The table below lists the effective electron mass and transverse speed of sound of 8 crystals of space group Cmc2_1 that contain nitrogen, all calculated with PBEsol in the unnamed plane-wave code.

| crystal | electron mass (mₑ) | transverse speed of sound (km/s) |
|---|---|---|
| B3P2N | 0.37 | 7.89 |
| Al2GaN3 | 0.27 | 5.19 |
| Al2InN3 | 0.25 | 4.24 |
| Hf2N2O | 0.83 | 1.78 |
| Zn2GaNO2 | 0.15 | 3.13 |
| Ge2N2O | 0.32 | 3.63 |
| B3As2N | 0.36 | 5.74 |
| AlGa2N3 | 0.23 | 4.61 |

The transverse speed of sound does not follow the effective electron mass in any recognisable pattern across this set. Splitting the table helps here: the 3 crystals that contain gallium reach a mean effective electron mass of 0.22 mₑ, and the remaining ones 0.43 mₑ.